Calculations with LDA, carried out in Quantum ESPRESSO, provide the outward shift of the neighbours, maximum shift of a host atom and defect formation energy of the 12 point defects in crystals that contain nitrogen listed in the table below.

| crystal | crystal structure | defect | mean outward shift of neighbours (Å) | max. shift of a host atom (Å) | defect formation energy (eV) |
|---|---|---|---|---|---|
| CrN | rock salt | N vacancy, cell of 31 atoms | -0.1 | 0.084 | -0.2 |
| Ti2CN | R-3m | C-on-N antisite, cell of 28 atoms | 0.0 | 0.009 | 2.5 |
| Si2GeN4 | R3m | N vacancy (site 3 of 4), cell of 27 atoms | 0.0 | 0.055 | 5.7 |
| SiGeSnN4 | P2_1/m | Ge vacancy, cell of 27 atoms | 0.0 | 0.278 | 10.0 |
| Ga4P3N | Amm2 | Ga-on-P antisite (site 1 of 2), cell of 32 atoms | 0.0 | 0.114 | 2.6 |
| Ge2SiN4 | Pm | Ge-on-Si antisite (site 2 of 2), cell of 28 atoms | 0.1 | 0.084 | 2.4 |
| Hf2CN | P-3m1 | C vacancy, cell of 35 atoms | 0.1 | 0.126 | 0.9 |
| ZrTiN2 | R-3m | Ti vacancy, cell of 31 atoms | 0.1 | 0.104 | 4.3 |
| ScAlInN3 | P3m1 | Al vacancy, cell of 23 atoms | 0.1 | 0.172 | 7.8 |
| GaAl3N4 | P3m1 | Al vacancy (site 2 of 3), cell of 31 atoms | 0.2 | 0.225 | 10.0 |
| MgGePb2N4 | I-4 | Ge vacancy, cell of 31 atoms | 0.3 | 0.330 | 5.3 |
| ScAlN2 | P-6m2 | Al vacancy, cell of 47 atoms | 0.3 | 0.419 | 6.8 |

The maximum shift of a host atom ranges from 0.009 Å for the C-on-N antisite in Ti2CN to 0.419 Å for the Al vacancy in ScAlN2. As a general tendency, rather than a rule, the crystals with a larger maximum shift of a host atom are also those with a larger outward shift of the neighbours. The Ge vacancy in SiGeSnN4 departs from this tendency: its maximum shift of a host atom is larger than that of the Ge-on-Si antisite in Ge2SiN4 (0.278 Å against 0.084 Å), yet its outward shift of the neighbours is smaller (0.0 Å against 0.1 Å).

Each defect is taken to be neutral, and its energy is calculated for the exchange of atoms with the pure elements.